Below are 13 crystals that contain oxygen. Their density, mean nearest-neighbour distance and band gap were calculated with PBE. The program was GPAW 26.7.0. The column with the mean atomic mass needs no calculation. The formula determines it.

```
crystal	density (g/cm³)	mean nearest-neighbour distance (Å)	mean atomic mass (u)	band gap (eV)
Si3SnO8 (P3)	2.5	1.658	27.6	3.35
ZrTiO4 (P2/c)	4.3	1.965	33.8	2.78
Na3AgO (Pm-3m)	3.2	2.526	38.6	0.34
Sr2TaSnO6 (P4/mmm)	6.7	2.200	57.1	0.00
PdO (zinc blende)	6.9	2.119	61.2	0.00
LiO (P4_2/mmc)	1.7	1.941	11.5	0.00
PdGeO2 (Imma)	6.3	2.058	52.8	0.00
Ca3PbO (Pm-3m)	4.9	2.641	68.7	0.00
BaIrO3 (cubic perovskite)	9.3	2.202	75.5	0.00
Ba2TiMoO6 (Fm-3m)	6.4	2.187	51.4	0.00
NaLaVO4 (I4mm)	5.2	2.049	39.5	0.00
CoO (I-4m2)	5.5	1.949	37.5	0.00
Cu2H2SO (Pm)	4.1	1.489	29.5	0.00
```

No crystal in the table has a mean nearest-neighbour distance above that of Ca3PbO, which is 2.641 Å. No crystal has one below that of Cu2H2SO, which is 1.489 Å. The mean nearest-neighbour distance and the mean atomic mass tend to rise together. There may be exceptions.

The tendency does not hold for Na3AgO and PdO. The mean nearest-neighbour distance of Na3AgO is 2.526 Å, that of PdO is 2.119 Å. The mean atomic mass of Na3AgO is 38.6 u, that of PdO is 61.2 u, so it is lower for Na3AgO. Compare LiO with Cu2H2SO. The mean nearest-neighbour distance is 1.941 Å for LiO and 1.489 Å for Cu2H2SO. LiO thus has the larger mean nearest-neighbour distance. Its mean atomic mass is nevertheless lower, with 11.5 u versus 29.5 u. This is another exception.